# Point defects in crystals that contain bismuth: calculated distance to the site's neighbours and change in volume per atom

Here I collect 11 point defects in crystals that contain bismuth and give their distance to the site's neighbours and change in volume per atom, each calculated with PBE+D3(BJ) using VASP 6.6.1.

```
crystal      crystal structure                                              defect  mean distance to neighbours (Å)  change in volume (%)
Bi4I3Br                     Cm                          Pb-doped, cell of 24 atoms                             3.20                -0.198
Bi2TeSe                   P3m1                                            5.56% Sn                             3.15                -0.097
In2BiSb                   P4mm                          Sn-doped, cell of 32 atoms                             3.13                -1.024
BiSbTe2Se                  R3m  14.3% Sn, +2.4% biaxial strain in the (0001) plane                             3.03                -0.085
Bi2TeSe2                  R-3m                          Sn-doped, cell of 35 atoms                             3.00                -0.882
Bi3Te2Se                  P3m1                          Cl-doped, cell of 36 atoms                             2.99                 1.002
Bi2Sb2Se3S3                R3m                          As-doped, cell of 30 atoms                             2.94                -1.224
BiSbTe2S                   R3m                           N-doped, cell of 35 atoms                             2.78                -1.699
BiSb3Te3S3                 R3m                                             16.7% P                             2.68                -4.039
VBiS4                    P-6m2                          Sn-doped, cell of 24 atoms                             2.58                -3.530
BiTeCl                  P6_3mc                           O-doped, cell of 24 atoms                             2.32                -2.402
```

The distance to the site's neighbours ranges from 2.32 Å for O-doped BiTeCl to 3.20 Å for Pb-doped Bi4I3Br. As a tendency, the change in volume per atom and the distance to the site's neighbours rise together in this table. The tendency does not hold for Cl-doped Bi3Te2Se and Pb-doped Bi4I3Br. The change in volume per atom of Cl-doped Bi3Te2Se is 1.002 % and that of Pb-doped Bi4I3Br is -0.198 %, but the distance to the site's neighbours of Cl-doped Bi3Te2Se, 2.99 Å, is smaller than the 3.20 Å of Pb-doped Bi4I3Br. The 5 crystals that contain selenium have a mean distance to the site's neighbours of 3.02 Å, the others one of 2.78 Å.